This table gives maximum atomic spin moment and gap between filled and empty levels for 16 point defects in crystals that contain magnesium. The values are not measured. They were calculated with HSEsol, using VASP 6.6.1. Before these calculations, the structures had been relaxed with PBE, which is a different method.

<table>
<tr><th>crystal</th><th>crystal structure</th><th>defect</th><th>max. spin moment of an atom (μB)</th><th>gap between filled and empty levels (eV)</th></tr>
<tr><td>MgF2</td><td>P4_2/mnm</td><td>H interstitial, cell of 25 atoms</td><td>0.36</td><td>3.98</td></tr>
<tr><td>MgZn2O3</td><td>P3m1</td><td>Cu-doped, cell of 36 atoms</td><td>0.77</td><td>2.62</td></tr>
<tr><td>Mg2SiGeN4</td><td>Pc</td><td>C-doped, cell of 32 atoms</td><td>0.36</td><td>1.77</td></tr>
<tr><td>MgSiO3</td><td>C2/m</td><td>Ag-doped, cell of 30 atoms</td><td>0.45</td><td>1.44</td></tr>
<tr><td>Mg2GeSnO6</td><td>R3</td><td>Bi-doped, cell of 40 atoms</td><td>0.18</td><td>1.11</td></tr>
<tr><td>Mg3Zn2O5</td><td>C2/m</td><td>Zn vacancy, cell of 29 atoms</td><td>0.40</td><td>0.31</td></tr>
<tr><td>MgHgS2</td><td>R3m</td><td>Mg vacancy, cell of 27 atoms</td><td>0.16</td><td>0.29</td></tr>
<tr><td>Mg3HgO4</td><td>Cmmm</td><td>Hg vacancy, cell of 31 atoms</td><td>0.23</td><td>0.22</td></tr>
<tr><td>Mg2AsI</td><td>R3m</td><td>As vacancy, cell of 27 atoms</td><td>0.02</td><td>0.15</td></tr>
<tr><td>MgTe</td><td>wurtzite</td><td>Mg vacancy, cell of 35 atoms</td><td>0.29</td><td>0.09</td></tr>
<tr><td>MgZnO2</td><td>P3m1</td><td>4.17% N</td><td>0.46</td><td>0.00</td></tr>
<tr><td>MgO</td><td>zinc blende</td><td>Li-doped, cell of 32 atoms</td><td>0.18</td><td>0.00</td></tr>
<tr><td>Mg2SeS</td><td>P3m1</td><td>P-doped, cell of 32 atoms</td><td>0.32</td><td>0.00</td></tr>
<tr><td>MgZn3Te4</td><td>P-43m</td><td>Mg vacancy, cell of 31 atoms</td><td>0.19</td><td>0.00</td></tr>
<tr><td>MgZn5O6</td><td>Cm</td><td>Zn vacancy (site 4 of 5), cell of 23 atoms</td><td>0.49</td><td>0.00</td></tr>
<tr><td>Mg3ZnO4</td><td>R-3m</td><td>Mg vacancy (site 2 of 2), cell of 31 atoms</td><td>0.26</td><td>0.00</td></tr>
</table>

In this table, the maximum atomic spin moment and the gap between filled and empty levels show no clear relation.